The table below lists the densities of states near the Fermi level of 7 crystals that contain nitrogen, calculated with r2SCAN+rVV10 in VASP. Before these calculations, the structures had been relaxed with a different method, r2SCAN. The mean atomic mass column needs no calculation of the crystal. The formula fixes it.

```
crystal    structure  DOS within 0.2 eV of the Fermi level (states/eV per atom)  mean atomic mass (u)
ZrHfN2        P4/nmm                                                       0.30                  74.4
Hf2Ti4CN       P-3m1                                                       0.74                  71.8
HfTiNb2N4       P2/m                                                       0.39                  58.5
Nb2Mo2CN3       P3m1                                                       0.36                  54.0
Zr3Nb2N5        R-3m                                                       0.37                  53.0
ZrNb2CN2        P3m1                                                       0.43                  52.8
Y3ZrN4          Cmmm                                                       0.14                  51.7
```

Among these crystals, Y3ZrN4 has the lowest density of states near the Fermi level (0.14 states/eV per atom) and Hf2Ti4CN the highest (0.74 states/eV per atom). The mean atomic mass does not follow the density of states near the Fermi level in any clear way here. Mean density of states near the Fermi level: 0.51 states/eV per atom for the 3 crystals that contain carbon, 0.30 states/eV per atom for all others.